In this exercise we work with 7 magnesium vacancies in crystals that contain oxygen, whose defect formation energy, maximum shift of a host atom and outward shift of the neighbours were computed at the PBE level in VASP.

| crystal | crystal structure | defect | defect formation energy (eV) | max. shift of a host atom (Å) | mean outward shift of neighbours (Å) |
|---|---|---|---|---|---|
| Mg6ZnCdO8 | P4/mmm | Mg vacancy (site 3 of 3), cell of 31 atoms | 7.044 | 0.236 | 0.151 |
| Mg5Zn2O7 | C2/m | Mg vacancy (site 3 of 3), cell of 41 atoms | 7.241 | 0.188 | 0.164 |
| Mg5CdO6 | C2/m | Mg vacancy (site 2 of 3), cell of 35 atoms | 7.531 | 0.245 | 0.168 |
| Mg2Sn3O8 | P6_3mc | Mg vacancy (4-fold site), cell of 25 atoms | 8.331 | 0.197 | 0.175 |
| MgZn2O3 | Cmc2_1 | Mg vacancy, cell of 23 atoms | 7.942 | 0.256 | 0.223 |
| MgZnO2 | P3m1 | Mg vacancy (site 3 of 3), cell of 35 atoms | 8.184 | 0.264 | 0.262 |
| Mg3Zn2CdO6 | P3m1 | Mg vacancy (site 1 of 3), cell of 35 atoms | 8.337 | 0.360 | 0.284 |

Of all entries, the Mg vacancy in Mg3Zn2CdO6 shows the highest defect formation energy (8.337 eV), while the Mg vacancy in Mg6ZnCdO8 shows the lowest (7.044 eV). Outward shift of the neighbours and defect formation energy tend to move together here, a larger outward shift of the neighbours mostly coming with a higher defect formation energy. Against the tendency, the Mg vacancy in MgZn2O3 combines a larger outward shift of the neighbours than the Mg vacancy in Mg2Sn3O8 (0.223 Å against 0.175 Å) with a defect formation energy that is lower (7.942 eV against 8.331 eV).